For 7 arsenic-doped crystals that contain carbon, the table gives the change in volume per atom, substitution energy and distance to the site's neighbours that SevenNet-l3i5 calculations in SevenNet 0.13.0 yield.

```
crystal     crystal structure                                                                defect  change in volume (%)  substitution energy (eV)  mean distance to neighbours (Å)
Si6Ge3Sn2C                 P1                                            As-doped, cell of 48 atoms                 0.006                      -0.2                           2.5740
Si3Ge2C                  P3m1                                            As-doped, cell of 24 atoms                 0.789                       0.0                           2.4107
Si7C                       R3                                            As-doped, cell of 32 atoms                 0.458                       0.0                           2.1101
Si6GeC                   P3m1                                            As-doped, cell of 32 atoms                -0.145                       0.1                           2.4214
ZrSiC2                    R3m  As-doped, +3.6% biaxial strain in the (0001) plane, cell of 28 atoms                 2.554                       0.5                           2.3354
SiC3                     P3m1                                            As-doped, cell of 36 atoms                 0.985                       1.9                           1.9176
SiC                    P6_3mc                                            As-doped, cell of 48 atoms                 2.970                       2.4                           2.2489
```

As a rule, the substitution energy is higher where the change in volume per atom is larger. Compare As-doped Si3Ge2C with As-doped Si6GeC: the change in volume per atom is 0.789 % for As-doped Si3Ge2C and -0.145 % for As-doped Si6GeC, while the substitution energy is 0.0 eV and 0.1 eV. So the crystal with the larger change in volume per atom here has the lower substitution energy. Of all entries, As-doped SiC has the largest change in volume per atom, at 2.970 %, and As-doped Si6GeC the smallest change in volume per atom, at -0.145 %. The mean change in volume per atom is 0.217 % among the 3 crystals that contain germanium, compared with 1.742 % among the others. Neutral defects are considered throughout, and the energies use the pure elements as the reservoir for exchanged atoms.